# Crystals that contain aluminium, minimum direct gaps

For 13 crystals that contain aluminium I computed the minimum direct gaps using WC as implemented in FLEUR. The values are collected below. Before these calculations I relaxed the structures with LDA. The mean atomic mass is not a result of the calculations. It follows directly from the formula.

```
crystal           mean atomic mass (u)  minimum direct gap (eV)
La2AlGaO6 (R-3)                  47.05                      4.3
ScAl3N4 (P-43m)                  22.74                      3.7
Al3BN4 (P-43m)                   18.47                      3.3
GaAlN2 (P-4m2)                   31.18                      2.9
Ga3AlN4 (P3m1)                   36.52                      2.4
ScAlInN3 (P3m1)                  38.13                      2.2
Al2CS (R3m)                      24.51                      1.7
GaAlP2 (P-4m2)                   39.66                      1.5
YScAlN3 (P3m1)                   33.81                      1.4
LuAlGa2S6 (R3)                   53.38                      1.2
GaAlAs2 (P-4m2)                  61.64                      1.1
GaAlSb2 (P-4m2)                  85.06                      0.6
TaMnAlCo (F-43m)                 80.45                      0.2
```

There is a tendency for the minimum direct gap to be smaller in crystals whose mean atomic mass is higher, but it does not hold for every pair. Compare La2AlGaO6 with Al2CS: the first has the higher mean atomic mass (47.05 u against 24.51 u) and still the larger minimum direct gap (4.3 eV against 1.7 eV). The minimum direct gap ranges from 0.2 eV for TaMnAlCo to 4.3 eV for La2AlGaO6. The 6 crystals that contain nitrogen have a mean minimum direct gap of 2.6 eV, the others one of 1.5 eV. I find the minimum direct gap decreasing at every step of the series GaAlN2 2.9 eV, GaAlP2 1.5 eV, GaAlAs2 1.1 eV, GaAlSb2 0.6 eV.